Each row is one of 14 crystals of three elements, and the columns give its density of states near the Fermi level, density, Fermi velocity and volume per atom as calculated with SCAN using VASP.

| crystal | DOS within 0.2 eV of the Fermi level (states/eV per atom) | density (g/cm³) | mean Fermi velocity (×10⁵ m/s) | volume per atom (Å³) |
|---|---|---|---|---|
| LiAl2Ni (Heusler) | 0.24 | 4.024 | 9.78 | 12.339 |
| Li2AlAg (F-43m) | 0.30 | 4.142 | 10.51 | 14.907 |
| Sc2PSe (R-3m) | 0.38 | 4.237 | 5.66 | 19.580 |
| NbVSi (P3m1) | 0.52 | 6.005 | 4.89 | 15.847 |
| ZnAgH2 (P4/mmm) | 0.16 | 6.423 | 11.57 | 11.329 |
| SiPbBi2 (R3m) | 0.45 | 7.613 | 6.80 | 35.623 |
| CoRuSi2 (P4/mmm) | 0.40 | 7.982 | 4.19 | 11.242 |
| InNiSb (half-Heusler) | 0.34 | 8.288 | 7.60 | 19.720 |
| TaVSi2 (Pmmm) | 0.55 | 8.464 | 5.61 | 14.128 |
| VWSi2 (Pmmm) | 0.63 | 9.015 | 5.34 | 13.399 |
| HfTiN2 (P4/mmm) | 0.39 | 10.030 | 7.74 | 10.528 |
| NiCuRh (I4mm) | 0.87 | 10.440 | 3.78 | 11.937 |
| Ni2RuSn (Heusler) | 1.01 | 10.566 | 1.72 | 13.248 |
| TaRuN2 (P-6m2) | 0.90 | 12.289 | 2.65 | 10.473 |

As a rule, the higher the density of states near the Fermi level, the lower the Fermi velocity, though not without exceptions. Not every pair follows this. For TaVSi2 and CoRuSi2 the density of states near the Fermi level is 0.55 states/eV per atom and 0.40 states/eV per atom, and the Fermi velocity is 5.61 ×10⁵ m/s and 4.19 ×10⁵ m/s, so TaVSi2 has the higher density of states near the Fermi level but the higher Fermi velocity. Mean Fermi velocity: 2.85 ×10⁵ m/s for the 3 crystals that contain ruthenium, 7.21 ×10⁵ m/s for all others. ZnAgH2 has the highest Fermi velocity, 11.57 ×10⁵ m/s, and Ni2RuSn the lowest, 1.72 ×10⁵ m/s.